## Crystals of space group Amm2 that contain oxygen: band gap and formation energy

I calculated the band gap and formation energy of 11 crystals of space group Amm2 that contain oxygen with PBEsol. The program used was GPAW. The results are collected in the table. The mean atomic mass follows from the formula alone. No calculation was needed for it.

```
crystal    mean atomic mass (u)  band gap (eV)  formation energy (eV/atom)
CaHf2PbO6                    70            3.1                       -2.95
TiInBi2O6                    68            0.0                       -1.69
Hf2NbSnO8                    58            0.0                       -2.78
Hf2NbGeO8                    54            0.0                       -2.74
Sr2ZrHfO6                    54            3.6                       -3.36
ScZr2TlO6                    53            3.2                       -2.80
Sr2ScTaO6                    50            1.4                       -3.21
Sc3BiS2O4                    47            1.6                       -2.47
TaVSb2O10                    45            1.3                       -1.81
SrZrO3                       45            3.4                       -3.34
CuAgO4                       39            0.0                        0.17
```

- A similar formation energy does not mean a similar band gap. Hf2NbSnO8 and ScZr2TlO6 show this with a formation energy of -2.78 eV/atom and -2.80 eV/atom, but a band gap of 0.0 eV and 3.2 eV.
- The formation energy and the band gap seem to move in opposite directions. There may be exceptions to this.
- One exception can be seen when TaVSb2O10 is compared with Hf2NbSnO8. TaVSb2O10 has the higher formation energy, -1.81 eV/atom against -2.78 eV/atom. But its band gap is larger, 1.3 eV against 0.0 eV.
- The 3 crystals that contain zirconium have a mean band gap of 3.4 eV. The other crystals have a mean band gap of 0.9 eV.